We calculated the minimum direct gap and energy above the bulk of 8 sheets that contain bromine with r2SCAN+rVV10 as implemented in the unnamed plane-wave code, and the values are collected in the table.

| crystal | form | minimum direct gap (eV) | energy above the bulk (J/m²) |
|---|---|---|---|
| NaLiNb2Br12 | single layer | 1.7 | 0.27 |
| AlBr3 | single layer | 4.7 | 0.20 |
| LiBiBr2Cl2 | 2 layers | 3.5 | 0.23 |
| HfBrN | 3 layers | 2.5 | 0.24 |
| MoTe4Br | single layer | 1.3 | 0.30 |
| PbBr2 | 4 layers | 3.0 | 0.18 |
| Ti2BrN2Cl | 2 layers | 0.5 | 0.26 |
| GeSnI2Br2 | 2 layers | 2.1 | 0.20 |

The energy above the bulk ranged from 0.18 J/m² for PbBr2 to 0.30 J/m² for MoTe4Br. On the whole, the minimum direct gap and the energy above the bulk moved in opposite directions: crystals whose minimum direct gap was larger mostly had a lower energy above the bulk. Compared with PbBr2, AlBr3 had a larger minimum direct gap (4.7 eV against 3.0 eV) but a higher energy above the bulk (0.20 J/m² against 0.18 J/m²), contrary to the trend.